**Table of band gaps for crystals that contain indium**

Below are the band gaps of 8 crystals that contain indium. The calculations used DSH as implemented in VASP. These calculations start from structures relaxed with PBEsol. No calculation is needed for the mean atomic mass, since the formula determines it.

```
crystal,structure,mean atomic mass (u),band gap (eV)
YSc2InN4,P2/m,43.71,1.98
Sc2AlInN4,P2/m,35.97,2.94
ScInN2,Pmma,46.95,2.07
GdInO3,P3m1,64.01,3.95
In2O3,P-3m1,55.53,2.65
GdInO3,P-3m1,64.01,3.47
Sc2GaInN4,P2/m,41.31,3.17
Al3In2As4P,Imm2,64.12,2.07
```

Of all entries, GdInO3 (P3m1) has the largest band gap (3.95 eV) and YSc2InN4 the smallest band gap (1.98 eV). In this table the mean atomic mass and the band gap show no clear relation. The mean band gap is 3.36 eV among the 3 crystals that contain oxygen and 2.45 eV among the rest. Similar mean atomic masses do not guarantee similar band gaps: GdInO3 (P-3m1) has 64.01 u and 3.47 eV, Al3In2As4P has 64.12 u and 2.07 eV.